Computed values of volume per atom, formation energy and Fermi velocity for crystals of two elements

This table holds calculated volume per atom, formation energy and Fermi velocity for 7 crystals of two elements. I ran the calculations in SIESTA 5.4.2 at the PW91 level. The mean atomic mass in the table is not a calculated result. It follows from the formula.

| crystal | structure | volume per atom (Å³) | mean atomic mass (u) | formation energy (eV/atom) | mean Fermi velocity (×10⁵ m/s) |
|---|---|---|---|---|---|
| AuPd3 | Cu3Au type | 15.973 | 129.06 | -0.0359 | 2.85 |
| Ta2Cl | C2/m | 18.233 | 132.45 | -0.0909 | 4.12 |
| Ta2F | Fmmm | 16.251 | 126.97 | -0.8647 | 4.75 |
| CuPt | WC type | 14.087 | 129.31 | -0.1404 | 7.47 |
| LuS | rock salt | 19.542 | 103.52 | -1.9386 | 9.39 |
| Al2Pt | antifluorite | 17.820 | 83.01 | -0.8679 | 9.90 |
| MgAg | CsCl type | 18.363 | 66.09 | -0.2771 | 13.03 |

In most pairs of crystals, the one with the higher Fermi velocity has the lower mean atomic mass. I note Ta2Cl and AuPd3 as one departure from the rule. The Fermi velocity of Ta2Cl (4.12 ×10⁵ m/s) is higher than that of AuPd3 (2.85 ×10⁵ m/s), and still its mean atomic mass, 132.45 u, is higher than 129.06 u. In this table the highest Fermi velocity belongs to MgAg, with 13.03 ×10⁵ m/s, and the lowest Fermi velocity to AuPd3, with 2.85 ×10⁵ m/s.